# Computed distance to the site's neighbours and change in volume per atom across point defects in crystals that contain sulfur

The following table gathers 10 point defects in crystals that contain sulfur, together with their distance to the site's neighbours and change in volume per atom as calculated at the r2SCAN level in VASP 6.6.1.

| crystal | crystal structure | defect | mean distance to neighbours (Å) | change in volume (%) |
|---|---|---|---|---|
| Zn6TeSe3S2 | Pm | P-doped, cell of 24 atoms | 2.304 | −1.360 |
| Zn3Se2S | P3m1 | P-doped, cell of 24 atoms | 2.321 | 0.047 |
| Zn5TeSe2S2 | I-4m2 | 20% Al | 2.353 | 1.980 |
| ZnGa2S4 | I-4 | Cd-doped, cell of 35 atoms | 2.522 | 1.780 |
| CdZnS2 | P3m1 | Se-doped, cell of 36 atoms | 2.522 | 0.840 |
| CdHg4S5 | Imm2 | 20% As | 2.599 | 1.384 |
| Y2CS | R-3m | P-doped, cell of 28 atoms | 2.715 | 2.226 |
| Mg7SeS6 | Imm2 | 8.33% Sb | 2.782 | 3.210 |
| Zn3TeSeS | P3m1 | I-doped, cell of 36 atoms | 2.824 | 3.268 |
| Cd2SeS | P3m1 | 11.1% I | 3.024 | 2.574 |

On the whole, the distance to the site's neighbours rises along with the change in volume per atom: where the change in volume per atom is larger, the distance to the site's neighbours is usually larger too. You can see an exception in Zn5TeSe2S2 with 20% Al and CdHg4S5 with 20% As: Zn5TeSe2S2 with 20% Al has the larger change in volume per atom of the two, 1.980 % compared with 1.384 %, and still its distance to the site's neighbours (2.353 Å) is smaller than that of CdHg4S5 with 20% As (2.599 Å). For the 6 crystals in the table that contain zinc, the change in volume per atom averages 1.093 %. The other crystals have a mean change in volume per atom of 2.349 %. As for the change in volume per atom, the two ends of the range are marked by I-doped Zn3TeSeS with 3.268 % and by P-doped Zn6TeSe3S2 with −1.360 %.